For 19 crystals of space group R-3m, the minimum optical phonon frequency, density and mean nearest-neighbour distance were calculated with PBE in SIESTA and collected in the table below.

| crystal | min. optical phonon at Γ (cm⁻¹) | density (g/cm³) | mean nearest-neighbour distance (Å) |
|---|---|---|---|
| Ca4Li2ZnCd | 63 | 2.66 | 3.2547 |
| CsLaS2 | 54 | 4.20 | 3.0955 |
| SnPbSe2 | 17 | 6.78 | 3.0785 |
| Zn2SbBr | 27 | 5.87 | 2.8172 |
| NaLuS2 | 130 | 4.93 | 2.7565 |
| RhMo | 108 | 11.08 | 2.7564 |
| Mg2ZnPt3 | -25 | 11.40 | 2.6658 |
| CaSi2 | 165 | 2.35 | 2.6525 |
| MgSiAs2 | 120 | 4.28 | 2.6424 |
| NaCrS2 | 154 | 3.18 | 2.5446 |
| GeSnN2 | -160 | 6.96 | 2.2568 |
| ScGaN2 | 130 | 5.53 | 2.1950 |
| ScVC2 | 192 | 4.72 | 2.1554 |
| ScAgO2 | 86 | 5.39 | 2.1141 |
| RhAgO2 | 80 | 7.61 | 2.0830 |
| AlAgO2 | 83 | 6.01 | 1.9941 |
| ScBN2 | -520 | 4.10 | 1.9911 |
| NaCu3O2 | 54 | 4.53 | 1.9143 |
| LaAlH6 | -122 | 3.67 | 1.8305 |

Knowing the minimum optical phonon frequency of a crystal here gave no clear indication of its density. Averaged over the 3 crystals that contain nitrogen, the minimum optical phonon frequency was -183 cm⁻¹. For the remaining crystals the mean was 74 cm⁻¹. Of all entries, ScVC2 had the highest minimum optical phonon frequency, at 192 cm⁻¹, and ScBN2 the lowest, at -520 cm⁻¹. With PBE, volumes usually came out slightly above measured values, and densities slightly below. Where the phonon table showed a negative frequency, that frequency was in fact imaginary, and the structure was therefore not stable in this form.